### Calculated minimum optical phonon frequency and elastic constant C44 across crystals that contain magnesium

The table below lists the minimum optical phonon frequency and elastic constant C44 of 12 crystals that contain magnesium, all calculated with MACE-MPA-0 in MACE.

| crystal | structure | min. optical phonon at Γ (cm⁻¹) | C44 (GPa) |
|---|---|---|---|
| MgTiB2O6 | R-3 | 221 | 61.94 |
| MgZnAl4O8 | F-43m | 195 | 134.10 |
| Mg4ZnO5 | I4/m | 179 | 123.57 |
| MgSc2HfO6 | R3 | 164 | 78.56 |
| Mg2ZnCoO4 | P4mm | 115 | 89.96 |
| MgTi4CdO8 | F-43m | 106 | 39.14 |
| KMg2InS4 | I-42m | 83 | 17.21 |
| MgCuSeS | P3m1 | 58 | 7.22 |
| Mg2ZnCdSe4 | R-3m | 40 | 26.60 |
| MgCd3O4 | P3m1 | 39 | 19.75 |
| MgCd3Se2S2 | P3m1 | 31 | 13.23 |
| MgPbO3 | cubic perovskite | -235 | 29.07 |

On the whole, minimum optical phonon frequency and elastic constant C44 go together here: where the minimum optical phonon frequency is higher, the elastic constant C44 is usually higher too. Exceptions exist. For MgCuSeS, the minimum optical phonon frequency is 58 cm⁻¹ and the elastic constant C44 7.22 GPa, for MgPbO3 they are -235 cm⁻¹ and 29.07 GPa, so the minimum optical phonon frequency of MgCuSeS is higher while its elastic constant C44 is lower. MgTiB2O6 and Mg4ZnO5 are another exception: MgTiB2O6 has the higher minimum optical phonon frequency (221 cm⁻¹ against 179 cm⁻¹), yet its elastic constant C44 is lower (61.94 GPa against 123.57 GPa). Negative values in the phonon frequency table are imaginary frequencies. Where they appear, the structure is not stable as given. Whether every one of these crystals can be synthesised is not something these calculations answer, and a few are purely hypothetical.